Crystals that contain cadmium: densities of states near the Fermi level

The values below are calculated, not measured. They give the densities of states near the Fermi level of 8 crystals that contain cadmium, from LDA runs in FLEUR. Before these calculations, all structures had been relaxed with r2SCAN. The mean atomic mass is not a calculated result. It follows from the formula. Some of these crystals exist only on paper. Calculations like these do not show which ones can be made.

```
crystal,DOS within 0.2 eV of the Fermi level (states/eV per atom),mean atomic mass (u)
CdSnAsP (R3m),0.1,84
YCd2PC (P4mm),0.1,71
CdPbSe2 (P4/mmm),0.2,119
CdSnSe2 (P4/mmm),0.2,97
Cd2Sn2TeSe3 (P4/mmm),0.2,103
Cd2TeS (R-3m),0.3,96
Cd2TeSe (P4/mmm),0.4,108
CdPt3 (Cu3Au type),1.0,174
```

The mean atomic mass and the density of states near the Fermi level tend to rise together. A higher mean atomic mass usually comes with a higher density of states near the Fermi level. Among the departures from this tendency is CdPbSe2. Its mean atomic mass of 119 u exceeds the 96 u of Cd2TeS, whereas its density of states near the Fermi level (0.2 states/eV per atom) is lower than the 0.3 states/eV per atom found for Cd2TeS.